This table gives calculated transverse speed of sound, effective hole mass and elastic constant C44 for 7 crystals that contain sulfur. All values come from WC calculations that we run in SIESTA 5.4.2.

```
crystal           transverse speed of sound (km/s)  hole mass (mₑ)  C44 (GPa)
ZnHgS2 (P6_3mc)                               1.63             0.2         13
CuAsS2 (P3m1)                                 2.66             0.3         26
Zn3CdSeS3 (P3m1)                              2.22             0.4         17
ZnS (wurtzite)                                2.79             0.5         29
SnPbSeS (R3m)                                 2.19             0.5         52
MgS (wurtzite)                                2.84             0.7         18
CsLi3S2 (P-3m1)                               1.50             2.5          6
```

At 2.5 mₑ, the effective hole mass of CsLi3S2 is the largest effective hole mass in the table. The smallest effective hole mass belongs to ZnHgS2, with 0.2 mₑ. In this table, the effective hole mass and the transverse speed of sound show no clear relation.